### Point defects in crystals that contain tellurium: maximum gap near the Fermi level, distance to the site's neighbours and change in volume per atom

For 18 point defects in crystals that contain tellurium, the table gives the maximum gap near the Fermi level, distance to the site's neighbours and change in volume per atom as obtained from PBE calculations carried out with VASP.

| crystal | crystal structure | defect | max. gap near the Fermi level (eV) | mean distance to neighbours (Å) | change in volume (%) |
|---|---|---|---|---|---|
| Ba3Zn3P2TeO14 | P321 | Bi-doped, cell of 46 atoms | 1.49 | 2.0135 | 3.35 |
| Zn3TeSeS | P3m1 | Sb-doped, cell of 36 atoms | 0.38 | 2.5709 | 0.85 |
| MgCdTeS | P3m1 | Ga-doped, +1% biaxial strain in the (0001) plane, cell of 36 atoms | 0.70 | 2.5839 | 0.08 |
| Zn4Cd4Te7Se | Pm | 25% Al | 0.56 | 2.7102 | 2.30 |
| Mg2Zn2HgTe5 | R3m | Ag-doped, cell of 30 atoms | 0.51 | 2.7660 | -0.58 |
| Zn6TeS5 | P3m1 | Sb-doped, cell of 36 atoms | 0.29 | 2.7966 | 2.74 |
| MgZn3Te4 | P-43m | 8.33% Ga | 0.87 | 2.8121 | 1.40 |
| ZnGa2Te4 | I-4 | Cd-doped, cell of 35 atoms | 1.01 | 2.8309 | 0.62 |
| Mg3ZnTe4 | P-43m | Hg-doped, cell of 32 atoms | 1.58 | 2.8725 | 0.38 |
| ZnTe | I-4m2 | 12.5% I, −1.2% biaxial strain in the (001) plane | 0.93 | 2.8748 | 2.94 |
| Mg3Cd5Te8 | Amm2 | Hg-doped, cell of 32 atoms | 1.00 | 2.8762 | 0.10 |
| CdTe | wurtzite | In-doped, cell of 36 atoms | 0.45 | 2.9500 | 1.08 |
| MgCdTe2 | P3m1 | 25% In | 0.72 | 2.9886 | 2.37 |
| MgTe | zinc blende | I-doped, cell of 32 atoms | 2.18 | 3.0493 | 2.19 |
| Pb6Te5Se | C2/m | As-doped, cell of 24 atoms | 0.57 | 3.0542 | -2.38 |
| GeSn2Te2S | P3m1 | Bi-doped, cell of 24 atoms | 0.39 | 3.0638 | 2.40 |
| Cd5Te3Se2 | I-4m2 | 20% Sb | 0.41 | 3.1098 | 4.56 |
| GeTe | R3m | Br-doped, +1.6% biaxial strain in the (0001) plane, cell of 32 atoms | 0.56 | 3.1585 | -0.43 |

The largest maximum gap near the Fermi level in the table belongs to I-doped MgTe (2.18 eV), the smallest to Sb-doped Zn6TeS5 (0.29 eV). Between the change in volume per atom and the maximum gap near the Fermi level there is no clear relation in this table. Averaged over the 4 crystals that contain sulfur, the maximum gap near the Fermi level is 0.44 eV. For the remaining crystals the mean is 0.92 eV.